### Net spin moment per atom, density and density of states near the Fermi level for a set of crystals that contain molybdenum

For 9 crystals that contain molybdenum we tabulate the net spin moment per atom, density and density of states near the Fermi level. These are computed results, obtained with PBE+D3(BJ) using VASP 6.6.1. Calculations of this kind do not show whether all of these crystals can actually be made, and some of them exist only on paper.

```
crystal    structure  net moment per atom (μB)  density (g/cm³)  DOS within 0.2 eV of the Fermi level (states/eV per atom)
MoBr3       P6_3/mcm                       0.5            4.979                                                       0.14
VMoSe2S2        P3m1                       0.1            5.643                                                       0.30
VMoTe2S2        P3m1                       0.1            6.419                                                       0.29
VMoSe4         P-6m2                       0.1            6.574                                                       0.26
VMoTe2Se2       P3m1                       0.1            7.126                                                       0.28
Mo2PTe2         R-3m                       0.1            7.587                                                       0.96
ReMoSe2S2       P3m1                       0.0            7.691                                                       0.48
ReMoSe4        P-6m2                       0.0            8.521                                                       0.56
ReMoTe4        P-6m2                       0.1            9.059                                                       0.56
```

The highest density of states near the Fermi level in the table belongs to Mo2PTe2, at 0.96 states/eV per atom, and the lowest to MoBr3, at 0.14 states/eV per atom. As a general trend, a crystal with a higher density of states near the Fermi level tends to have a higher density too.

The trend does not hold for VMoSe2S2 and VMoSe4. Although the density of states near the Fermi level of VMoSe2S2 is higher (0.30 states/eV per atom against 0.26 states/eV per atom), its density of 5.643 g/cm³ is lower than the 6.574 g/cm³ of VMoSe4. If we separate out the 4 crystals that contain vanadium, their mean density of states near the Fermi level comes to 0.28 states/eV per atom, compared with 0.54 states/eV per atom for the rest.